### Crystals that contain rubidium: calculated band gaps

The table lists 9 crystals that contain rubidium with their band gaps, calculated with LAK in VASP. Each crystal structure had been relaxed with LDA beforehand. Unlike the other columns, the mean atomic mass comes directly from the formula, not from the calculations.

```
crystal      structure  mean atomic mass (u)  band gap (eV)
RbInCuN2         P-4m2                  58.4            0.0
RbScCuN2         P-4m2                  44.4            0.0
RbCuPb2Cl6      P4/mmm                  77.6            1.4
RbNa5S6           Amm2                  32.7            1.5
Cs2Rb2WSeO6         P3                  66.3            2.8
Cs3RbWSeO6          P3                  70.3            2.8
Rb4WSeO6            P3                  58.4            3.0
CsRb3WSeO6          P3                  62.3            3.0
RbF          rock salt                  52.2            6.6
```

Averaged over the 3 crystals that contain copper, the band gap is 0.5 eV. For the remaining crystals the mean is 3.3 eV. The mean atomic mass does not follow the band gap in any clear way here.